Calculated elastic constant C44, elastic constant C33 and maximum zone-centre phonon frequency without LO shift of crystals of four elements

Below are elastic constant C44, elastic constant C33 and maximum zone-centre phonon frequency without LO shift of 8 crystals of four elements, all computed with PET-OMAD-S in UPET.

```
crystal            C44 (GPa)  C33 (GPa)  max. phonon at Γ, no LO shift (cm⁻¹)
Li2TaPO6 (P4/m)        102.5        456                                949.76
Ta4NbWC6 (P3m1)        199.4        444                                703.89
TaNbSi2C4 (P3m1)        38.5        366                                796.58
Al2Ga3InP6 (P3m1)       33.4        159                                443.65
Y3Sc2InAs6 (P3m1)       44.1        121                                264.76
ZnBeHgTe3 (P3m1)        14.5         97                                463.83
CdHg5Te3S3 (P3m1)       11.3         80                                263.44
Li2CdGe2Sn (R3m)        19.8         73                                321.67
```

Crystals with a higher elastic constant C44 mostly have a higher elastic constant C33 as well. Against this tendency, the elastic constant C44 of Ta4NbWC6 exceeds that of Li2TaPO6 (199.4 GPa against 102.5 GPa), while its elastic constant C33 is lower: 444 GPa against 456 GPa. The 3 crystals that contain tantalum have a mean elastic constant C33 of 422 GPa. The others average 106 GPa. The highest elastic constant C33 belongs to Li2TaPO6 (456 GPa), the lowest to Li2CdGe2Sn (73 GPa). Such calculations say nothing about whether every one of these crystals can be made, and some have been described only on paper.